**Calculated change in volume per atom, distance to the site's neighbours and density of states near the Fermi level of point defects in crystals that contain molybdenum**

To get a feel for how such data can be read, we start from a table of 13 point defects in crystals that contain molybdenum. Their change in volume per atom, distance to the site's neighbours and density of states near the Fermi level were calculated with PBE in the unnamed plane-wave code.

```
crystal      crystal structure                      defect  change in volume (%)  mean distance to neighbours (Å)  DOS within 0.4 eV of the Fermi level (states/eV per atom)
TaW2Mo2N5                P-6m2                        5% C                 0.051                            2.193                                                        0.5
TiMoSi                    Ima2                    12.5% Ta                 0.735                            2.962                                                        0.8
VMoN2                 P6_3/mmc   W-doped, cell of 32 atoms                 1.151                            2.095                                                        0.3
Mo5Ge3                  I4/mcm                    8.33% In                 1.622                            2.753                                                        0.7
WMo4                      C2/m                    12.5% Ta                 1.345                            2.768                                                        0.5
Al2Fe3Mo3C2              P-4m2                    16.7% Cr                -2.244                            1.874                                                        0.9
NiMoP2                P6_3/mmc   W-doped, cell of 32 atoms                 0.077                            2.553                                                        0.3
NbAl10Mo                   R-3  Mn-doped, cell of 48 atoms                -0.635                            2.781                                                        0.3
Ta3Mo3N4                  P4mm                     12.5% O                 0.215                            2.230                                                        0.3
K2RuMoO6                P4/mmm  In-doped, cell of 40 atoms                 4.342                            2.136                                                        0.4
MoN                     P6_3mc   O-doped, cell of 32 atoms                 0.203                            2.246                                                        0.4
W2MoN3                    P3m1                      25% Zr                 4.897                            2.104                                                        0.7
W3Mo                      Cmmm                    11.1% Cr                -0.631                            2.721                                                        0.5
```

Knowing the change in volume per atom of a crystal in this table does not tell us much about its distance to the site's neighbours, since the two show no clear relation here. Of all the crystals listed, TiMoSi with 12.5% Ta has the largest distance to the site's neighbours (2.962 Å) and Al2Fe3Mo3C2 with 16.7% Cr the smallest (1.874 Å). It can also help to split the table into groups. The 5 crystals that contain nitrogen have a mean distance to the site's neighbours of 2.174 Å, while the rest have a mean of 2.569 Å.